The table below holds 13 crystals that contain vanadium. Its columns give the density of states near the Fermi level and maximum atomic spin moment. The values come from calculations with PBEsol in CP2K 2026.2. Structure relaxation was done separately, with rev-vdW-DF2.

```
crystal    structure  DOS within 0.2 eV of the Fermi level (states/eV per atom)  max. spin moment of an atom (μB)
VWSe4          P-6m2                                                       0.23                              1.10
ZrTiVS6         P3m1                                                       0.25                              1.33
VWTeSe3         P3m1                                                       0.30                              1.16
VWS4           P-6m2                                                       0.33                              0.77
ZrNbVS6         P3m1                                                       0.43                              1.33
VSnBiTe4         R3m                                                       0.48                              2.69
HfVSe4          C2/m                                                       0.49                              1.50
VPbAsN          P3m1                                                       0.49                              1.36
VReTe2Se2      P-6m2                                                       0.59                              1.05
VGe2Bi           R3m                                                       0.59                              1.71
VPtTe2Se2      P-6m2                                                       0.66                              0.87
VReTe2S2       P-6m2                                                       0.66                              0.95
VReSe2S2       P-6m2                                                       0.67                              0.93
```

There is no clear tendency linking the maximum atomic spin moment to the density of states near the Fermi level here. The range of the maximum atomic spin moment runs from 0.77 μB for VWS4 to 2.69 μB for VSnBiTe4.